## Calculated shear modulus, elastic constant C44 and elastic constant C11 of crystals of four elements

Each of the 10 crystals of four elements in the table was calculated with N12 using VASP 6.6.1, and the columns give their shear modulus, elastic constant C44 and elastic constant C11.

```
crystal,shear modulus (GPa),C44 (GPa),C11 (GPa)
Ca2InAgSe4 (I-42m),5,3.96,42.52
LiIn3P2Te2 (P-4m2),18,14.98,84.64
Mg2InAgSe4 (I-42m),16,22.23,60.83
AlCd2AgSe4 (I-42m),18,24.91,68.20
LiAlCd2Se4 (I-42m),18,25.74,59.11
In3AgP2Te2 (P-4m2),21,26.48,87.47
Rb2KNb3O9 (P3m1),31,26.67,202.33
AlAgSiS4 (I-4),20,28.60,63.06
In3AuP2Te2 (P-4m2),23,30.13,89.83
Mg2ZnCdO4 (R-3m),79,66.70,278.32
```

On the whole, the elastic constant C44 is higher where the shear modulus is higher. LiIn3P2Te2 and Mg2InAgSe4 show that the rule can fail. The shear modulus is higher for LiIn3P2Te2 (18 GPa) than for Mg2InAgSe4 (16 GPa), whereas the elastic constant C44 is lower for LiIn3P2Te2 (14.98 GPa) than for Mg2InAgSe4 (22.23 GPa). The mean elastic constant C44 is 39.12 GPa for the 3 crystals that contain cadmium and 21.86 GPa for all other crystals in the table.